Summary of mean nearest-neighbour distance, density and minimum direct gap for crystals of space group Imm2

Calculations with WC, carried out in SIESTA 5.4.2, provide the mean nearest-neighbour distance, density and minimum direct gap of the 9 crystals of space group Imm2 listed below. The mean atomic mass listed in the table is obtained from the formula and not from the calculations.

```
crystal     mean nearest-neighbour distance (Å)  mean atomic mass (u)  density (g/cm³)  minimum direct gap (eV)
NaNO2                                    1.5860                    17              2.1                      2.5
HfTi2SnO8                                1.9677                    43              6.3                      1.6
Ga2S3                                    2.2653                    47              3.7                      1.4
Al5AsP4                                  2.3854                    33              2.6                      1.3
Al2GaAsP2                                2.3959                    43              3.4                      1.6
Ga5As3P2                                 2.4033                    64              4.8                      0.8
Al3As2P                                  2.4142                    44              3.2                      1.5
Al3Ga2As4P                               2.4468                    55              4.0                      1.2
Ga3SbAsP                                 2.4741                    73              5.0                      0.2
```

The data indicate that mean nearest-neighbour distance and mean atomic mass tend to increase together. A larger mean nearest-neighbour distance is mostly accompanied by a higher mean atomic mass. This does not hold for Al2GaAsP2 and Ga2S3. The mean nearest-neighbour distance is 2.3959 Å for Al2GaAsP2 and 2.2653 Å for Ga2S3, whereas the mean atomic mass is 43 u for Al2GaAsP2 and 47 u for Ga2S3, so that the mean atomic mass of Al2GaAsP2 is lower. A close match in mean nearest-neighbour distance does not imply a close match in mean atomic mass. The mean nearest-neighbour distance of Al5AsP4 is 2.3854 Å and that of Ga5As3P2 is 2.4033 Å, while the corresponding mean atomic masses are 33 u and 64 u.